The following table gives the mean nearest-neighbour distances for 9 crystals of space group P-4m2 that contain zirconium. The values are results of PET-MAD-S 1.6 calculations run in UPET. The mean atomic mass is obtained from the formula of each compound and is therefore not an outcome of the calculations.

| crystal | mean atomic mass (u) | mean nearest-neighbour distance (Å) |
|---|---|---|
| ZrTi3O8 | 30.23 | 1.93 |
| ZrHfO4 | 55.62 | 2.06 |
| Zr3HfS8 | 59.05 | 2.52 |
| Ca3Zr3Sn2C2 | 65.53 | 2.52 |
| Sr3Mg2Zr3 | 73.14 | 3.28 |
| Sr3Zr3Sn2C2 | 79.80 | 2.58 |
| Ba3Zr3Sn2C2 | 94.71 | 2.64 |
| ZrHfSe4 | 97.60 | 2.64 |
| Zr2In3Au3 | 139.73 | 3.00 |

Among the entries, Sr3Mg2Zr3 has the largest mean nearest-neighbour distance, at 3.28 Å, and ZrTi3O8 has the smallest mean nearest-neighbour distance, at 1.93 Å. The mean atomic mass and the mean nearest-neighbour distance show a broad tendency to go together. Crystals with a higher mean atomic mass mostly also have a larger mean nearest-neighbour distance. A counterexample is provided by ZrHfSe4 and Sr3Mg2Zr3. The former has the higher mean atomic mass, 97.60 u as opposed to 73.14 u, but the smaller mean nearest-neighbour distance, 2.64 Å as opposed to 3.28 Å. Along the series Ca3Zr3Sn2C2 2.52 Å, Sr3Zr3Sn2C2 2.58 Å, Ba3Zr3Sn2C2 2.64 Å, in which a single element is replaced by the next one down its group, the mean nearest-neighbour distance rises at each step.